# Computed c-axis product of resistivity and mean free path and volume per atom for crystals of two elements

The following table gives calculated values for 9 crystals of two elements. The c-axis product of resistivity and mean free path and volume per atom were computed with r2SCAN+D3(BJ), and all runs were performed with the unnamed plane-wave code.

| crystal | c-axis product of resistivity and mean free path (×10⁻¹⁶ Ω m²) | volume per atom (Å³) |
|---|---|---|
| ScP2 (P6/mmm) | 15.754 | 16.2 |
| V2Sn (I4/mmm) | 12.618 | 15.4 |
| AgPd3 (I4/mmm) | 10.017 | 15.2 |
| V2Al (I4/mmm) | 42.030 | 13.8 |
| ScB2 (P6/mmm) | 12.102 | 9.9 |
| IrO2 (rutile) | 16.018 | 10.5 |
| AgAu3 (I4/mmm) | 9.100 | 17.1 |
| ScC2 (P6/mmm) | 5.679 | 8.2 |
| RuO2 (rutile) | 14.713 | 10.3 |

Of the crystals in the table, V2Al has the largest c-axis product of resistivity and mean free path, at 42.030 ×10⁻¹⁶ Ω m², and ScC2 the smallest, at 5.679 ×10⁻¹⁶ Ω m². Within this set of crystals, the c-axis product of resistivity and mean free path gives no reliable indication of the volume per atom. An almost identical c-axis product of resistivity and mean free path, 15.754 ×10⁻¹⁶ Ω m² for ScP2 and 16.018 ×10⁻¹⁶ Ω m² for IrO2, does not lead to a similar volume per atom. The values are 16.2 Å³ and 10.5 Å³.